### Computed volume per atom and formation energy for crystals of two elements

For 15 crystals of two elements, the table gives the volume per atom and formation energy as calculated with r2SCAN+D3(BJ) in the unnamed plane-wave code.

| crystal | structure | volume per atom (Å³) | formation energy (eV/atom) |
|---|---|---|---|
| AlN | R3m | 10.326 | -1.66 |
| Hf4N3 | I4/mmm | 13.108 | -1.68 |
| WSi2 | P6_422 | 13.153 | -0.31 |
| GeO2 | P3_121 | 13.316 | -1.78 |
| HfAl2 | P6_3/mmc | 16.839 | -0.53 |
| PtS2 | P6_3/mmc | 18.248 | 0.10 |
| ZnS | R3m | 19.274 | -1.03 |
| ZnSe | P6_222 | 20.235 | -0.67 |
| Ta5Te2 | I4/mmm | 20.901 | -0.22 |
| LiSc | P4mm | 21.494 | 0.12 |
| ThAg2 | P6/mmm | 22.404 | -0.15 |
| SrSi2 | P4_132 | 22.901 | -0.46 |
| AgSe | zinc blende | 25.319 | 0.12 |
| Bi8S9 | R-3m | 27.112 | -0.42 |
| Te2C | rutile | 36.489 | 1.14 |

Crystals with a higher formation energy tend to have a larger volume per atom as well, although the trend is not strict. Compared with SrSi2, PtS2 has a higher formation energy (0.10 eV/atom against -0.46 eV/atom) but a smaller volume per atom (18.248 Å³ against 22.901 Å³), contrary to the trend. Another exception involves WSi2 and ZnS. The formation energy of WSi2 is higher, at -0.31 eV/atom compared with -1.03 eV/atom, but its volume per atom of 13.153 Å³ is smaller than the 19.274 Å³ of ZnS. The volume per atom ranges from 10.326 Å³ for AlN to 36.489 Å³ for Te2C.